# Calculated density and volume per atom for crystals that contain oxygen

The workflow computed density and volume per atom for 10 crystals that contain oxygen. It used PET-OMat-S as the method and UPET 0.3.1 as the program. The results are collected in the following table. The mean atomic mass is fixed by the composition. The calculations play no part in it.

| crystal | mean atomic mass (u) | density (g/cm³) | volume per atom (Å³) |
|---|---|---|---|
| Li2VCrO4 (C2/m) | 23 | 4.0 | 9.3 |
| AlCo4SiO8 (F-43m) | 30 | 5.0 | 10.0 |
| CoNi3O4 (Cmmm) | 37 | 6.5 | 9.5 |
| VSbO4 (I-4m2) | 39 | 5.1 | 12.9 |
| ZrHfTi2O8 (P422) | 41 | 6.4 | 10.7 |
| MgZn2CdO4 (R3m) | 41 | 5.1 | 13.4 |
| BaSrTi2O6 (P4/mmm) | 42 | 5.5 | 12.7 |
| KNaTa2O6 (Amm2) | 52 | 6.7 | 12.8 |
| RbSrLaWO6 (F-43m) | 59 | 6.1 | 16.2 |
| Ba2PdO3 (Immm) | 72 | 6.6 | 18.1 |

The mean atomic mass and the density mostly rise together. Where the mean atomic mass is higher, the density is usually higher too. BaSrTi2O6 and CoNi3O4 are an example of an exception. Although the mean atomic mass of BaSrTi2O6 is higher, at 42 u against 37 u, its density is lower, at 5.5 g/cm³ against 6.5 g/cm³.

The volume per atom of BaSrTi2O6 is 12.7 Å³. For CoNi3O4 it is 9.5 Å³. This difference makes BaSrTi2O6 the less dense crystal, even though its atoms are heavier. The density is highest for KNaTa2O6 (6.7 g/cm³) and lowest for Li2VCrO4 (4.0 g/cm³).